# Crystals of the Cu3Au type that contain aluminium compared by lattice parameter a, minimum optical phonon frequency and density

Each row is one of 8 crystals of the Cu3Au type that contain aluminium, with its calculated lattice parameter a, minimum optical phonon frequency and density. The method was MACE-MPA-0, and the program was MACE 0.3.16.

| crystal | a (Å) | min. optical phonon at Γ (cm⁻¹) | density (g/cm³) |
|---|---|---|---|
| TiAl3 | 3.9601 | 230.3 | 3.44 |
| CrAl3 | 3.8919 | 174.2 | 3.74 |
| Al3Cu | 3.9138 | 101.2 | 4.00 |
| Ti3Al | 4.0514 | 203.3 | 4.26 |
| Al3In | 4.2238 | 100.2 | 4.31 |
| Al3Ag | 4.0563 | 87.7 | 4.70 |
| Al3Pt | 3.8931 | 84.2 | 7.77 |
| AlIr3 | 3.8660 | 65.1 | 17.35 |

The highest density belongs to AlIr3 (17.35 g/cm³), and the lowest density to TiAl3 (3.44 g/cm³). Density and minimum optical phonon frequency run in opposite directions, as a rule. A higher density mostly comes with a lower minimum optical phonon frequency. Ti3Al and CrAl3 go against this. Ti3Al has the higher density (4.26 g/cm³ against 3.74 g/cm³) but the higher minimum optical phonon frequency (203.3 cm⁻¹ against 174.2 cm⁻¹). In density, Ti3Al and Al3In are close, at 4.26 g/cm³ and 4.31 g/cm³. In minimum optical phonon frequency they are far apart, at 203.3 cm⁻¹ and 100.2 cm⁻¹.